Consider 20 films with (11-20) faces. For each of them, mean nearest-neighbour distance and surface energy were calculated with PET-MAD-S 1.6, using UPET, and the results are collected in the table.

```json
[
  {"crystal": "SnPb2Se2S(11-20)", "crystal structure": "P3m1", "film": "4.3 Å", "mean nearest-neighbour distance (Å)": 2.72, "surface energy (J/m²)": 0.18},
  {"crystal": "ZnHgS2(11-20)", "crystal structure": "P3m1", "film": "3.9 Å", "mean nearest-neighbour distance (Å)": 2.31, "surface energy (J/m²)": 0.25},
  {"crystal": "Mg3HgTe3S(11-20)", "crystal structure": "P3m1", "film": "8.9 Å", "mean nearest-neighbour distance (Å)": 2.63, "surface energy (J/m²)": 0.26},
  {"crystal": "Cd2HgTe2Se(11-20)", "crystal structure": "P3m1", "film": "6.8 Å", "mean nearest-neighbour distance (Å)": 2.70, "surface energy (J/m²)": 0.28},
  {"crystal": "MgZnSeS(11-20)", "crystal structure": "P3m1", "film": "12.1 Å", "mean nearest-neighbour distance (Å)": 2.38, "surface energy (J/m²)": 0.39},
  {"crystal": "AlIn2Sb2As(11-20)", "crystal structure": "P3m1", "film": "4.4 Å", "mean nearest-neighbour distance (Å)": 2.61, "surface energy (J/m²)": 0.40},
  {"crystal": "Ge3C(11-20)", "crystal structure": "P3m1", "film": "9.1 Å", "mean nearest-neighbour distance (Å)": 2.09, "surface energy (J/m²)": 0.53},
  {"crystal": "Sn2PbSe3(11-20)", "crystal structure": "P-3m1", "film": "6.4 Å", "mean nearest-neighbour distance (Å)": 2.76, "surface energy (J/m²)": 0.54},
  {"crystal": "AlInAsP(11-20)", "crystal structure": "P3m1", "film": "10.3 Å", "mean nearest-neighbour distance (Å)": 2.43, "surface energy (J/m²)": 0.63},
  {"crystal": "AlGa2SbAs2(11-20)", "crystal structure": "P3m1", "film": "8.2 Å", "mean nearest-neighbour distance (Å)": 2.47, "surface energy (J/m²)": 0.64},
  {"crystal": "InBSbN(11-20)", "crystal structure": "R3m", "film": "5.4 Å", "mean nearest-neighbour distance (Å)": 1.82, "surface energy (J/m²)": 0.67},
  {"crystal": "Al4SbAsP2(11-20)", "crystal structure": "R3m", "film": "8.1 Å", "mean nearest-neighbour distance (Å)": 2.40, "surface energy (J/m²)": 0.74},
  {"crystal": "KSbO3(11-20)", "crystal structure": "R-3", "film": "8.1 Å", "mean nearest-neighbour distance (Å)": 2.09, "surface energy (J/m²)": 0.80},
  {"crystal": "LiVO2(11-20)", "crystal structure": "R-3m", "film": "5.5 Å", "mean nearest-neighbour distance (Å)": 1.89, "surface energy (J/m²)": 1.41},
  {"crystal": "ZrMoN2(11-20)", "crystal structure": "P-6m2", "film": "9.0 Å", "mean nearest-neighbour distance (Å)": 2.11, "surface energy (J/m²)": 1.73},
  {"crystal": "Al2GaInN4(11-20)", "crystal structure": "P3m1", "film": "6.5 Å", "mean nearest-neighbour distance (Å)": 1.87, "surface energy (J/m²)": 1.74},
  {"crystal": "NbGaC2(11-20)", "crystal structure": "P-3m1", "film": "7.0 Å", "mean nearest-neighbour distance (Å)": 2.00, "surface energy (J/m²)": 1.91},
  {"crystal": "NbSiC2(11-20)", "crystal structure": "R3m", "film": "8.0 Å", "mean nearest-neighbour distance (Å)": 1.90, "surface energy (J/m²)": 2.07},
  {"crystal": "SiC2(11-20)", "crystal structure": "P3m1", "film": "8.8 Å", "mean nearest-neighbour distance (Å)": 1.66, "surface energy (J/m²)": 2.27},
  {"crystal": "ScAlN2(11-20)", "crystal structure": "R-3m", "film": "6.1 Å", "mean nearest-neighbour distance (Å)": 1.93, "surface energy (J/m²)": 2.72}
]
```

- If the rows are compared pairwise, the one with the higher surface energy usually has the smaller mean nearest-neighbour distance.
- Compare Sn2PbSe3(11-20) with ZnHgS2(11-20). With 0.54 J/m² against 0.25 J/m², Sn2PbSe3(11-20) has the higher surface energy, and still its mean nearest-neighbour distance is larger: 2.76 Å against 2.31 Å.
- NbGaC2(11-20) and InBSbN(11-20) do not follow the tendency either. Here NbGaC2(11-20) has the higher surface energy, at 1.91 J/m² against 0.67 J/m² for InBSbN(11-20), while its mean nearest-neighbour distance is larger, with 2.00 Å against 1.82 Å.
- Reading down the column, ScAlN2(11-20) has the highest surface energy, 2.72 J/m², and SnPb2Se2S(11-20) the lowest, 0.18 J/m².